### Table of effective hole mass, effective electron mass and band gap for crystals that contain phosphorus

For 6 crystals that contain phosphorus, the effective hole mass, effective electron mass and band gap were calculated with LDA using FLEUR, and the results are collected below. Crystal structures were taken from earlier PBEsol relaxations.

| crystal | structure | hole mass (mₑ) | electron mass (mₑ) | band gap (eV) |
|---|---|---|---|---|
| Na3P | P6_3/mmc | 0.193 | 0.07 | 0.37 |
| SrZn2P2 | P-3m1 | 0.203 | 0.32 | 0.68 |
| Ca3PN | Pm-3m | 0.219 | 0.26 | 0.67 |
| Al3BAs2P2 | P3m1 | 0.291 | 0.16 | 0.59 |
| Sr2PBr | R-3m | 0.644 | 0.43 | 1.35 |
| Li4PH | I4_1/a | 1.343 | 0.33 | 1.07 |

The largest band gap in the table belongs to Sr2PBr (1.35 eV), the smallest band gap to Na3P (0.37 eV). The ranking by band gap matches the ranking by effective electron mass without exception.